Here we have 6 crystals of space group I4/mmm, and the table gives their basal-plane Drude plasma energy, lattice parameter a, density of states near the Fermi level and formation energy as we calculate them with r2SCAN+D3(BJ) in the unnamed code.

\begin{tabular}{lrrrr}
\hline
crystal & basal-plane Drude plasma energy (eV) & a (Å) & DOS within 0.2 eV of the Fermi level (states/eV per atom) & formation energy (eV/atom) \\
\hline
V2In & 4.961 & 3.1668 & 0.6 & -0.016 \\
V2Ga & 4.767 & 3.1034 & 0.8 & -0.256 \\
Cu2AgAu & 8.567 & 4.0226 & 0.3 & 0.014 \\
Cu2AgPt & 6.288 & 4.0233 & 0.3 & -0.058 \\
V2Sn & 3.908 & 3.2338 & 0.6 & -0.115 \\
V2Al & 4.884 & 3.0909 & 0.8 & -0.220 \\
\hline
\end{tabular}

If we scan the basal-plane Drude plasma energy column, Cu2AgAu comes out on top and V2Sn ends up at the bottom. When the basal-plane Drude plasma energy goes up, the formation energy mostly goes up with it. Take V2Ga and V2Sn. The basal-plane Drude plasma energy of V2Ga is higher, 4.767 eV against 3.908 eV, but its formation energy, -0.256 eV/atom, is lower than that of V2Sn, -0.115 eV/atom.